SIESTA calculations at the PBE level gave the lattice parameter b, density of states near the Fermi level, lattice parameter c and mean nearest-neighbour distance of 7 crystals of space group Ccce shown in the table.

| crystal | b (Å) | DOS within 0.2 eV of the Fermi level (states/eV per atom) | c (Å) | mean nearest-neighbour distance (Å) |
|---|---|---|---|---|
| Al4Co | 11.04 | 0.687 | 5.49 | 2.4140 |
| IrSn4 | 11.70 | 0.415 | 6.40 | 2.7971 |
| Al4Pt | 11.70 | 0.380 | 5.57 | 2.5742 |
| CuSn4 | 12.00 | 0.470 | 6.45 | 2.8186 |
| In4Pd | 12.14 | 0.514 | 6.40 | 2.8288 |
| In4Cu | 12.14 | 0.389 | 6.37 | 2.7927 |
| In4Ag | 12.50 | 0.425 | 6.54 | 2.9224 |

A larger lattice parameter c usually goes together with a larger mean nearest-neighbour distance in this table. CuSn4 has a larger lattice parameter c than In4Pd (6.45 Å against 6.40 Å), but its mean nearest-neighbour distance is smaller (2.8186 Å against 2.8288 Å). The mean nearest-neighbour distance ranges from 2.4140 Å for Al4Co to 2.9224 Å for In4Ag.